## Table of mean nearest-neighbour distance, formation energy and band gap for a set of crystals that contain aluminium

Listed below are the mean nearest-neighbour distance, formation energy and band gap of 8 crystals that contain aluminium. All values are calculated, with LAK as the method and VASP as the program.

| crystal | structure | mean nearest-neighbour distance (Å) | formation energy (eV/atom) | band gap (eV) |
|---|---|---|---|---|
| Cr2Al | I4/mmm | 2.4665 | 0.2236 | 0.00 |
| VAl | WC type | 2.7253 | -0.2533 | 0.00 |
| Al3BN4 | P-43m | 1.7477 | -1.2835 | 4.39 |
| AlGaInP3 | P3m1 | 2.4127 | -0.5669 | 1.87 |
| AlNi5As | P4/mmm | 2.4023 | -0.3022 | 0.00 |
| AlCu | CsCl type | 2.5849 | -0.1439 | 0.00 |
| Ti4AlGaC2 | P-6m2 | 2.3117 | -0.7822 | 0.00 |
| La2LuAlO6 | P4/mmm | 2.1178 | -3.5066 | 1.79 |

A higher formation energy is, for the most part, accompanied by a larger mean nearest-neighbour distance. This does not hold for Cr2Al and VAl. The formation energy is 0.2236 eV/atom for Cr2Al and -0.2533 eV/atom for VAl, while the mean nearest-neighbour distance is 2.4665 Å and 2.7253 Å, so the mean nearest-neighbour distance of Cr2Al is smaller. The mean nearest-neighbour distance ranges from 1.7477 Å for Al3BN4 to 2.7253 Å for VAl.